The table lists the lattice parameter c and Fermi velocity of 8 crystals of the NiAs type, calculated with r2SCAN in GPAW 26.7.0.

| crystal | c (Å) | mean Fermi velocity (×10⁵ m/s) |
|---|---|---|
| VN | 5.276 | 2.616 |
| CrTe | 6.433 | 4.002 |
| PtBi | 5.557 | 9.493 |
| NiSb | 5.128 | 6.550 |
| BP | 5.085 | 11.068 |
| MgPb | 6.053 | 8.392 |
| CoSe | 5.339 | 2.921 |
| PdSb | 5.655 | 8.023 |

Knowing the lattice parameter c of one of these crystals gives little indication of its Fermi velocity. BP shows the highest Fermi velocity in the table (11.068 ×10⁵ m/s), while VN shows the lowest Fermi velocity (2.616 ×10⁵ m/s).